Point defects in crystals that contain titanium: calculated defect formation energy, maximum shift of a host atom and outward shift of the neighbours

Listed are 21 point defects in crystals that contain titanium with their defect formation energy, maximum shift of a host atom and outward shift of the neighbours, as calculated by MACE-MPA-0 in MACE 0.3.16.

| crystal | crystal structure | defect | defect formation energy (eV) | max. shift of a host atom (Å) | mean outward shift of neighbours (Å) |
|---|---|---|---|---|---|
| TiO2 | P3_121 | Ti vacancy, cell of 26 atoms | 4.06 | 1.270 | -0.22 |
| TiSiO4 | F-43m | Si-on-Ti antisite, cell of 24 atoms | 1.07 | 0.164 | -0.16 |
| HfTiSi4 | Amm2 | Ti-on-Hf antisite, cell of 30 atoms | 0.16 | 0.068 | -0.04 |
| Ti3Al5 | Pmmm | Ti vacancy (next to 10 Al and 2 Ti), cell of 31 atoms | 0.90 | 0.128 | -0.04 |
| TiTaN2 | P-3m1 | Ti-on-Ta antisite, cell of 36 atoms | -1.11 | 0.045 | -0.03 |
| TiVZn6 | P4/mmm | V-on-Zn antisite (next to 4 Ti and 8 Zn), cell of 32 atoms | 0.81 | 0.077 | -0.03 |
| Zr2HfTiO8 | Immm | Hf-on-Zr antisite, cell of 36 atoms | -0.74 | 0.033 | -0.02 |
| Ti3CN2 | P-3m1 | C-on-N antisite, cell of 24 atoms | 1.70 | 0.018 | -0.02 |
| Ti2InC | P6_3/mmc | Ti-on-In antisite, cell of 32 atoms | 0.88 | 0.035 | -0.01 |
| Ti4AlGeC2 | P-6m2 | Al vacancy, cell of 31 atoms | 2.43 | 0.052 | 0.00 |
| TiAl2 | Pmmn | Al-on-Ti antisite, cell of 24 atoms | -0.34 | 0.057 | 0.01 |
| TiNbC2 | R-3m | Nb-on-Ti antisite, cell of 28 atoms | 0.69 | 0.028 | 0.03 |
| SrTiO3 | cubic perovskite | Ti vacancy, cell of 39 atoms | 14.62 | 0.110 | 0.07 |
| HfTi5N6 | P2/m | Ti vacancy (site 3 of 3), cell of 23 atoms | 3.32 | 0.089 | 0.07 |
| Hf2Ti2CN3 | Pmm2 | Ti vacancy (next to 2 C and 4 N), cell of 31 atoms | 4.13 | 0.103 | 0.08 |
| BaSr2Ti3O9 | Cmmm | O vacancy (site 2 of 4), cell of 29 atoms | 5.06 | 0.125 | 0.09 |
| Zr2TiN3 | P-3m1 | Ti vacancy, cell of 23 atoms | 3.31 | 0.102 | 0.10 |
| BaSrTi2O6 | I4mm | O vacancy (5-fold site), cell of 29 atoms | 5.19 | 0.190 | 0.11 |
| Ba2SrTi3O9 | P4mm | O vacancy (site 5 of 6), cell of 29 atoms | 5.21 | 0.144 | 0.11 |
| MgTiO3 | C2/m | O vacancy (5-fold site), cell of 29 atoms | 5.69 | 0.284 | 0.19 |
| ZrHf2TiO8 | I-42m | Hf vacancy, cell of 23 atoms | 15.86 | 0.849 | 0.40 |

- A larger outward shift of the neighbours mostly goes with a higher defect formation energy.
- One departure from this is found for the Al-on-Ti antisite in TiAl2 compared with the Ti vacancy in TiO2. The outward shift of the neighbours is larger for the Al-on-Ti antisite in TiAl2 (0.01 Å against -0.22 Å), but the defect formation energy is lower (-0.34 eV against 4.06 eV).
- The 3 crystals that contain zirconium have a mean outward shift of the neighbours of 0.16 Å, the others one of 0.01 Å.
- The largest outward shift of the neighbours in the table is found for the Hf vacancy in ZrHf2TiO8 (0.40 Å), the smallest for the Ti vacancy in TiO2 (-0.22 Å).